The following table gives the calculated density, band gap and volume per atom of 13 crystals that contain oxygen. The calculations were carried out with revPBE in SIESTA. No calculation enters the mean atomic mass, which is fixed by the formula of each crystal.

```
crystal,structure,density (g/cm³),band gap (eV),volume per atom (Å³),mean atomic mass (u)
Ru3WO8,Cmmm,7.662,0.00,11.1,51.3
Ti3WO8,Cmmm,5.666,0.00,11.1,38.0
NiWO4,P2/c,7.605,0.62,11.2,51.1
CaTi2O4,Cmcm,4.249,0.00,11.2,28.5
Na2TaNbO6,P4/mmm,5.401,1.80,12.8,41.6
Sr2TiTaO6,Fm-3m,6.340,0.00,13.1,50.0
TaGaO4,Cmc2_1,6.580,2.37,13.2,52.4
SiO2,P6_222,2.339,5.74,14.2,20.0
Sr2ZrSnO6,P4/mmm,5.464,1.82,14.6,48.1
SiO2,C222_1,2.247,5.84,14.8,20.0
SrO2,I4_1/amd,3.258,0.00,20.3,39.9
SnO2,P6_222,3.574,1.75,23.3,50.2
TiO2,C222_1,1.774,3.22,24.9,26.6
```

The comparison of Sr2ZrSnO6 with SiO2 (C222_1) is instructive. With a volume per atom of 14.6 Å³ and 14.8 Å³, respectively, the two are almost alike in this respect, but their densities of 5.464 g/cm³ and 2.247 g/cm³ are clearly distinct. The density tends to be lower where the volume per atom is larger. The tendency does not hold for TaGaO4 and CaTi2O4. Here TaGaO4 has the larger volume per atom (13.2 Å³, against 11.2 Å³ for CaTi2O4), but its density, 6.580 g/cm³, is higher than the 4.249 g/cm³ found for CaTi2O4. The higher density of TaGaO4, which has the larger volume per atom, is explained by the mean atomic mass alone. For TaGaO4 it amounts to 52.4 u, whereas for CaTi2O4 it is 28.5 u. When the 3 crystals that contain tungsten are taken separately, their volumes per atom average 11.1 Å³. The other crystals average 16.2 Å³.